For 8 films with (10-10) faces, the work function and density of states near the Fermi level were calculated with RPBE in GPAW and collected in the table below. Structural relaxation had been carried out earlier with a different method, PBE.

| crystal | crystal structure | film | work function (eV) | DOS within 0.2 eV of the Fermi level (states/eV per atom) |
|---|---|---|---|---|
| TiWN2(10-10) | P-3m1 | 9.9 Å | 3.755 | 0.377 |
| Hf4PtSi3(10-10) | – | 13 Å, Pt at the surface | 4.017 | 0.521 |
| Ti2CN(10-10) | P-3m1 | 10.4 Å | 2.826 | 0.567 |
| HfSi(10-10) | – | 13 Å, Si at the surface | 4.376 | 0.261 |
| NiAuSn2(10-10) | P-3m1 | 10.8 Å | 4.205 | 0.603 |
| Ti3TeS2(10-10) | – | 8 Å, Te at the surface | 3.875 | 0.939 |
| Co(10-10) | P6_3/mmc | 8.6 Å | 4.655 | 0.984 |
| TiS(10-10) | – | 8 Å, S at the surface | 3.749 | 1.179 |

The work function of a crystal here gave no useful indication of its density of states near the Fermi level.